Calculations with LDA in SIESTA 5.4.2 gave the electron affinity, band gap and ionisation energy listed here for 6 films that contain silicon. Structures used here come from an earlier relaxation with PBEsol.

| crystal | crystal structure | film | electron affinity (eV) | band gap (eV) | ionisation energy (eV) |
|---|---|---|---|---|---|
| NaSi2N3(110) | Cmc2_1 | 14.3 Å | 1.19 | 3.4 | 4.55 |
| Si3Ge(11-20) | P3m1 | 3.9 Å, H-capped | 2.81 | 2.9 | 5.66 |
| Si3Sn(11-20) | P3m1 | 4.0 Å, H-capped | 2.90 | 2.7 | 5.58 |
| Si5Sn(100) | I-4m2 | 5.9 Å, H-capped | 3.64 | 1.0 | 4.63 |
| SiSn(010) | Amm2 | 16.9 Å, H-capped | 3.75 | 0.7 | 4.47 |
| HfSiO4(110) | I4_1/amd | 4.6 Å | 4.21 | 3.9 | 8.10 |

HfSiO4(110) has the largest band gap, 3.9 eV, while SiSn(010) has the smallest, 0.7 eV. A larger band gap is, as a rule, accompanied by a higher ionisation energy. Compare NaSi2N3(110) and Si3Sn(11-20): the band gap is 3.4 eV for NaSi2N3(110) and 2.7 eV for Si3Sn(11-20), while the ionisation energy is 4.55 eV and 5.58 eV. So the crystal with the larger band gap here has the lower ionisation energy.